Crystals of three elements: density of states near the Fermi level and density

The workflow computed density of states near the Fermi level and density for 14 crystals of three elements. It used r2SCAN+D3(BJ) as the method and VASP as the program. The results are collected in the following table.

| crystal | structure | DOS within 0.2 eV of the Fermi level (states/eV per atom) | density (g/cm³) |
|---|---|---|---|
| B2SbN | Cmm2 | 0.23 | 4.197 |
| TiTeSe | P2_1/m | 0.32 | 5.697 |
| MgGeP2 | R-3m | 0.43 | 3.804 |
| Si2Ge5Sn | P3m1 | 0.06 | 4.803 |
| AuBiH4 | Cmmm | 0.22 | 8.975 |
| TiTaSe4 | P-3m1 | 0.43 | 6.892 |
| CuSn3O4 | P4mm | 0.20 | 6.150 |
| HfMoS4 | Cm | 0.48 | 5.709 |
| Zn3SiSe | P3m1 | 0.15 | 5.159 |
| Ga2CdPb2 | Cmmm | 0.45 | 8.761 |
| PtTeSe | P3m1 | 0.29 | 9.914 |
| TaSnS4 | P-6m2 | 0.47 | 5.652 |
| NbSbS4 | Cm | 0.18 | 4.337 |
| ZrTaS4 | P2/m | 0.35 | 5.323 |

Of all crystals in the table, HfMoS4 has the highest density of states near the Fermi level, with 0.48 states/eV per atom. Si2Ge5Sn has the lowest, with 0.06 states/eV per atom. Knowing the density of a crystal in this table says little about its density of states near the Fermi level. Averaged over the 3 crystals that contain tantalum, the density of states near the Fermi level is 0.42 states/eV per atom. Averaged over the others, it is 0.27 states/eV per atom.